This table contains the elastic constant C12, elastic constant C13 and Poisson's ratio of 10 crystals that contain niobium. All values were obtained from calculations with SevenNet-0 in SevenNet 0.13.0.

| crystal | C12 (GPa) | C13 (GPa) | Poisson's ratio |
|---|---|---|---|
| TaNb2VN4 (P4/mmm) | 377.2 | 224 | 0.42 |
| Nb3MoN4 (P-6m2) | 233.3 | 248 | 0.39 |
| ZrHfNbN3 (P3m1) | 229.8 | 249 | 0.37 |
| Ta3Nb (P4/mmm) | 193.3 | 177 | 0.47 |
| TaNbC (P3m1) | 163.4 | 181 | 0.37 |
| NbAlMoC (P-6m2) | 138.0 | 120 | 0.36 |
| Lu2NbVO8 (I-4) | 134.4 | 89 | 0.39 |
| NbC (WC type) | 123.5 | 177 | 0.30 |
| La2NbVO8 (I-4) | 109.9 | 79 | 0.36 |
| TaNbV2O10 (P4) | 60.2 | 57 | 0.31 |

In most cases, a higher Poisson's ratio is accompanied by a higher elastic constant C12. The tendency does not hold for Ta3Nb and Nb3MoN4. The Poisson's ratio is 0.47 for Ta3Nb and 0.39 for Nb3MoN4, but the elastic constant C12 of Ta3Nb, 193.3 GPa, is lower than the 233.3 GPa of Nb3MoN4. The same irregularity appears for Lu2NbVO8 relative to ZrHfNbN3. Here Lu2NbVO8 has the higher Poisson's ratio of the two, with 0.39 against 0.37, and yet its elastic constant C12 is lower, amounting to 134.4 GPa as against 229.8 GPa for ZrHfNbN3. Of the crystals in the table, Ta3Nb has the highest Poisson's ratio (0.47) and NbC the lowest (0.30).